## Calculated mean nearest-neighbour distance and work function of films with (001) faces

For 11 films with (001) faces, the mean nearest-neighbour distance and work function were calculated with PBE, using VASP. The values are given in the table below.

| crystal | crystal structure | film | mean nearest-neighbour distance (Å) | work function (eV) |
|---|---|---|---|---|
| Fe2Ni3(001) | – | 13 Å, Ni at the surface | 2.46 | 4.44 |
| Zr3CN2(001) | I4/mmm | 20.9 Å | 2.28 | 2.42 |
| CuS2(001) | Pa-3 | 5.8 Å | 2.17 | 5.30 |
| NiSi(001) | Pnma | 5.6 Å | 2.25 | 4.33 |
| GdN(001) | rock salt | 19.9 Å | 2.43 | 2.79 |
| Fe(001) | bcc | 7.1 Å | 2.44 | 3.85 |
| Al4Ni(001) | I4/m | 9.7 Å | 2.50 | 4.19 |
| Al2Ga(001) | I4/mmm | 5.9 Å | 2.92 | 4.33 |
| NiCu4(001) | C2/m | 5.4 Å | 2.47 | 4.46 |
| TiTaSi4(001) | – | 9 Å, Ta at the surface | 2.56 | 4.17 |
| RhSi(001) | P2_13 | 9.4 Å | 2.45 | 4.53 |

Of the crystals listed, Al2Ga(001) has the largest mean nearest-neighbour distance, at 2.92 Å, and CuS2(001) the smallest, at 2.17 Å. The values of the work function and of the mean nearest-neighbour distance show no evident relation to each other in this table.